Calculated density, mean nearest-neighbour distance and band gap of crystals that contain tellurium

For 9 crystals that contain tellurium, the table gives the density, mean nearest-neighbour distance and band gap as calculated with r2SCAN+D3(BJ) in VASP. The mean atomic mass is not a calculated result. It follows from the formula.

```
crystal       structure  density (g/cm³)  mean nearest-neighbour distance (Å)  band gap (eV)  mean atomic mass (u)
Bi2Te2S            R-3m            7.368                                3.015            0.6                   141
MnBi2Te4           R-3m            7.325                                2.988            0.8                   140
Bi4Te3S3            R3m            7.226                                2.955            0.6                   131
InTe                P-1            6.202                                2.857            0.4                   121
Hf4Te5S3             Cm            7.146                                2.670            0.0                   121
Mo2Te3Se         P2_1/m            7.330                                2.668            0.0                   109
ZrHfTiTe2Se4         Cm            6.251                                2.652            0.0                    99
NbTeS             P-6m2            6.148                                2.639            0.0                    84
Pt4Te3Se4S           Pm            9.544                                2.541            0.0                   126
```

At the top of the range for mean nearest-neighbour distance stands Bi2Te2S with 3.015 Å. At the bottom stands Pt4Te3Se4S with 2.541 Å. Crystals with a larger mean nearest-neighbour distance mostly have a larger band gap as well. Compare Bi2Te2S with MnBi2Te4: Bi2Te2S has the larger mean nearest-neighbour distance, 3.015 Å against 2.988 Å, while its band gap of 0.6 eV is smaller than the 0.8 eV of MnBi2Te4.